### Table of Fermi velocity, mean nearest-neighbour distance and density for crystals with the antifluorite structure

The data set covers 6 crystals with the antifluorite structure. For each crystal it gives Fermi velocity, mean nearest-neighbour distance and density, calculated with WC using Quantum ESPRESSO.

| crystal | mean Fermi velocity (×10⁵ m/s) | mean nearest-neighbour distance (Å) | density (g/cm³) |
|---|---|---|---|
| In2Pt | 11.32 | 2.767 | 10.815 |
| Ga2Pt | 10.40 | 2.567 | 10.671 |
| Al2Pt | 9.97 | 2.556 | 8.046 |
| Al2Co | 5.68 | 2.428 | 4.256 |
| In2Au | 11.22 | 2.837 | 10.076 |
| Ga2Au | 11.23 | 2.639 | 9.866 |

The density ranges from 4.256 g/cm³ for Al2Co to 10.815 g/cm³ for In2Pt. Where the Fermi velocity is higher, the density is usually higher too. Ga2Au and Ga2Pt run against this tendency. The Fermi velocity of Ga2Au is higher, at 11.23 ×10⁵ m/s against 10.40 ×10⁵ m/s. Yet its density is lower, at 9.866 g/cm³ against 10.671 g/cm³. In Al2Pt 8.046 g/cm³, Ga2Pt 10.671 g/cm³, In2Pt 10.815 g/cm³, one element goes down its group of the periodic table. The density increases steadily along the series.